The table below lists the mean nearest-neighbour distance, Fermi velocity and density of states near the Fermi level of 12 crystals that contain nickel. All values were calculated with PBEsol in VASP 6.6.1.

| crystal | structure | mean nearest-neighbour distance (Å) | mean Fermi velocity (×10⁵ m/s) | DOS within 0.2 eV of the Fermi level (states/eV per atom) |
|---|---|---|---|---|
| TaNiGe2 | I4/mmm | 2.649 | 2.81 | 0.840 |
| TiNiCu2 | F-43m | 2.507 | 3.23 | 0.870 |
| LiAl2Ni | Heusler | 2.526 | 9.37 | 0.248 |
| MnFeNiPd | P3m1 | 2.397 | 2.68 | 1.284 |
| NiSe | wurtzite | 2.274 | 3.64 | 0.996 |
| In2Ni | CdI2 type | 2.622 | 6.05 | 0.602 |
| NiCu3 | C2/m | 2.487 | 5.08 | 0.513 |
| CrNiSe2 | P-3m1 | 2.488 | 3.34 | 0.633 |
| Ni2RuGe | Heusler | 2.499 | 1.74 | 1.250 |
| NbCoNiRu | Pmmm | 2.605 | 3.03 | 0.893 |
| MgNiPBr | Pmm2 | 2.311 | 3.24 | 0.693 |
| FeCo2Ni | C2/m | 2.395 | 2.60 | 1.092 |

At the two ends of the range in Fermi velocity are LiAl2Ni, with 9.37 ×10⁵ m/s, and Ni2RuGe, with 1.74 ×10⁵ m/s. In most cases, a higher Fermi velocity goes together with a lower density of states near the Fermi level. NiSe is an exception to this trend: its Fermi velocity is higher than that of TaNiGe2 (3.64 ×10⁵ m/s against 2.81 ×10⁵ m/s), yet its density of states near the Fermi level is higher (0.996 states/eV per atom against 0.840 states/eV per atom).